# Table of effective hole mass, volume per atom and density for crystals that contain zirconium

For 9 crystals that contain zirconium, the table reports the effective hole mass, volume per atom and density as calculated with GFN1-xTB in tblite.

| crystal | structure | hole mass (mₑ) | volume per atom (Å³) | density (g/cm³) |
|---|---|---|---|---|
| Zr2Se3S | P2_1 | 0.585 | 22.4 | 5.578 |
| ZrSi4GeN8 | C2/m | 1.024 | 9.6 | 4.777 |
| ZrSi4GeN8 | R3m | 1.034 | 9.7 | 4.762 |
| Zr3HfSe2S6 | C2 | 0.472 | 24.5 | 4.532 |
| ZrSi5N8 | R-3m | 0.995 | 9.5 | 4.298 |
| ZrS2 | Pca2_1 | 0.796 | 20.4 | 4.221 |
| ZrS2 | P2_1/c | 0.745 | 21.1 | 4.076 |
| ZrSi8SnC10 | R3m | 1.214 | 12.0 | 3.837 |
| ZrSi5N8 | Pm | 2.100 | 12.0 | 3.393 |

The volume per atom and the effective hole mass mostly run in opposite directions: a larger volume per atom usually comes with a smaller effective hole mass. Compared with ZrSi5N8 (R-3m), ZrSi5N8 (Pm) has a larger volume per atom (12.0 Å³ against 9.5 Å³) and still an effective hole mass that is larger (2.100 mₑ against 0.995 mₑ). No crystal here exceeds ZrSi5N8 (Pm) in effective hole mass (2.100 mₑ), and none falls below Zr3HfSe2S6 (0.472 mₑ).